Calculated maximum shift of a host atom, defect formation energy, outward shift of the neighbours and gap between filled and empty levels of point defects in crystals that contain cadmium

Here we collect calculated values of the maximum shift of a host atom, defect formation energy, outward shift of the neighbours and gap between filled and empty levels for 7 point defects in crystals that contain cadmium. Every value comes from PBEsol calculations run in VASP 6.6.1.

| crystal | crystal structure | defect | max. shift of a host atom (Å) | defect formation energy (eV) | mean outward shift of neighbours (Å) | gap between filled and empty levels (eV) |
|---|---|---|---|---|---|---|
| MgZn2CdO4 | R3m | Cd-on-Mg antisite, cell of 32 atoms | 0.2 | 3.509 | 0.2 | 0.251 |
| Zn2Cd2TeSe2S | P3m1 | Cd-on-Te antisite, cell of 32 atoms | 0.1 | 3.020 | 0.1 | 0.032 |
| Ga2CdGeN4 | I-4 | Ge-on-Cd antisite, cell of 32 atoms | 0.1 | 1.702 | -0.1 | 0.000 |
| Mg3CdTeS3 | P3m1 | Cd-on-Mg antisite (next to 1 S and 3 Te), cell of 32 atoms | 0.1 | 1.118 | 0.1 | 0.749 |
| CdO | wurtzite | O vacancy, cell of 35 atoms | 0.3 | 0.384 | -0.2 | 0.943 |
| Zn2BeCd3S6 | P3m1 | Zn-on-Cd antisite (site 2 of 3), cell of 36 atoms | 0.2 | -0.554 | -0.2 | 1.410 |
| MgCdF4 | P4/mmm | Mg-on-Cd antisite, cell of 24 atoms | 0.1 | -3.708 | -0.1 | 3.865 |

As a general trend, a crystal with a larger gap between filled and empty levels tends to have a lower defect formation energy. The trend does not hold for the Cd-on-Mg antisite in MgZn2CdO4 and the Ge-on-Cd antisite in Ga2CdGeN4. Although the gap between filled and empty levels of the Cd-on-Mg antisite in MgZn2CdO4 is larger (0.251 eV against 0.000 eV), its defect formation energy of 3.509 eV is higher than the 1.702 eV of the Ge-on-Cd antisite in Ga2CdGeN4. For the defect formation energy, the extremes are the Cd-on-Mg antisite in MgZn2CdO4 (3.509 eV) and the Mg-on-Cd antisite in MgCdF4 (-3.708 eV), the former being the highest and the latter the lowest.